Calculated shear modulus, electronic permittivity and formation energy of crystals that contain niobium

We consider 11 crystals that contain niobium. Their shear modulus, electronic permittivity and formation energy, given in the table, are results of PBE calculations carried out in VASP.

| crystal | structure | shear modulus (GPa) | electronic relative permittivity | formation energy (eV/atom) |
|---|---|---|---|---|
| Cs3NbO8 | I-42m | 10 | 2.8 | −1.437 |
| BaNbAsO6 | P312 | 38 | 4.1 | −2.291 |
| SrNbAsO6 | P312 | 43 | 4.1 | −2.289 |
| Nb2AsPO10 | P-4m2 | 46 | 4.1 | −2.206 |
| NbAsO5 | P4/nmm | 45 | 4.3 | −1.931 |
| Li2NbAsO6 | R3 | 37 | 4.4 | −2.036 |
| LiNbO3 | R-3 | 34 | 4.4 | −2.596 |
| Li2TaNbO6 | Pmm2 | 63 | 4.5 | −2.608 |
| Ba2NbAlO6 | Fm-3m | 93 | 4.9 | −2.931 |
| Sc2TaNbO8 | P2 | 68 | 5.2 | −3.157 |
| Na2TaNbO6 | P4/mmm | 108 | 5.7 | −2.587 |

On the whole, crystals with a higher shear modulus also have a higher electronic permittivity. One exception is Nb2AsPO10. Its shear modulus of 46 GPa exceeds the 37 GPa of Li2NbAsO6, while its electronic permittivity, at 4.1, is lower than that of Li2NbAsO6, at 4.4. For the 3 crystals that contain tantalum, the mean shear modulus amounts to 80 GPa, compared with 43 GPa for the remainder of the table. The shear modulus ranges from 10 GPa for Cs3NbO8 to 108 GPa for Na2TaNbO6.